### Band gap, electron affinity and ionisation energy of films with (110) faces

The following table summarizes the band gap, electron affinity and ionisation energy of 9 films with (110) faces, as calculated with GPAW at the SCAN level. The crystal structures had been relaxed beforehand with PBEsol.

| crystal | crystal structure | film | band gap (eV) | electron affinity (eV) | ionisation energy (eV) |
|---|---|---|---|---|---|
| AlP(110) | zinc blende | 3.9 Å | 2.60 | 3.716 | 6.320 |
| Ga2InN3(110) | Cmc2_1 | 9.9 Å | 1.39 | 4.328 | 5.715 |
| GaP(110) | zinc blende | 7.7 Å | 1.46 | 4.176 | 5.640 |
| GaAs(110) | zinc blende | 4.0 Å | 1.76 | 3.666 | 5.427 |
| GaCuSe2(110) | I-42d | 11.9 Å | 1.17 | 4.127 | 5.298 |
| Ge(110) | diamond | 6.0 Å, H-capped | 1.39 | 3.384 | 4.770 |
| SnSe(110) | rock salt | 8.4 Å | 0.84 | 3.840 | 4.683 |
| GaSb(110) | zinc blende | 13.0 Å | 0.48 | 4.130 | 4.607 |
| Ga2SbP(110) | – | 8 Å, Sb at the surface | 0.23 | 3.917 | 4.148 |

A larger band gap is generally accompanied by a higher ionisation energy, although the trend is not strict. Contrary to this tendency, GaAs(110) has a larger band gap than Ga2InN3(110) (1.76 eV against 1.39 eV), while its ionisation energy is lower (5.427 eV against 5.715 eV). The band gap ranges from 0.23 eV for Ga2SbP(110) to 2.60 eV for AlP(110).